Data set: crystals of space group Immm and their mean nearest-neighbour distance, formation energy and density

This exercise uses calculated data for 10 crystals of space group Immm. The table gives mean nearest-neighbour distance, formation energy and density, obtained with PBEsol in VASP.

\begin{tabular}{lrrr}
\hline
crystal & mean nearest-neighbour distance (Å) & formation energy (eV/atom) & density (g/cm³) \\
\hline
TaW2N3 & 2.140 & -0.328 & 16.039 \\
Hf2Ti5N7 & 2.122 & -1.936 & 8.279 \\
VW2Si6 & 2.565 & -0.483 & 8.268 \\
Ti4WN5 & 2.099 & -1.599 & 7.842 \\
Co2PtSi6 & 2.324 & -0.569 & 6.562 \\
Zn2BeSe3 & 2.527 & -0.355 & 6.094 \\
Mg5Cd2Se7 & 2.739 & -1.024 & 5.095 \\
Li2PdO2 & 1.951 & -1.425 & 4.939 \\
Na2NiO2 & 2.051 & -1.232 & 3.726 \\
Mg6SiSn2 & 2.796 & -0.188 & 3.164 \\
\hline
\end{tabular}

A tendency appears when we sort by the formation energy. As the formation energy becomes higher, the mean nearest-neighbour distance mostly becomes larger. TaW2N3 and Mg5Cd2Se7 run against this tendency. Although TaW2N3 has the higher formation energy (−0.328 eV/atom, compared with −1.024 eV/atom for Mg5Cd2Se7), its mean nearest-neighbour distance of 2.140 Å is smaller than the 2.739 Å of Mg5Cd2Se7. Split the table into two groups. The 3 crystals that contain silicon have a mean formation energy of −0.413 eV/atom. The others have a mean of −1.128 eV/atom. The highest formation energy in the table belongs to Mg6SiSn2, at −0.188 eV/atom. The lowest belongs to Hf2Ti5N7, at −1.936 eV/atom.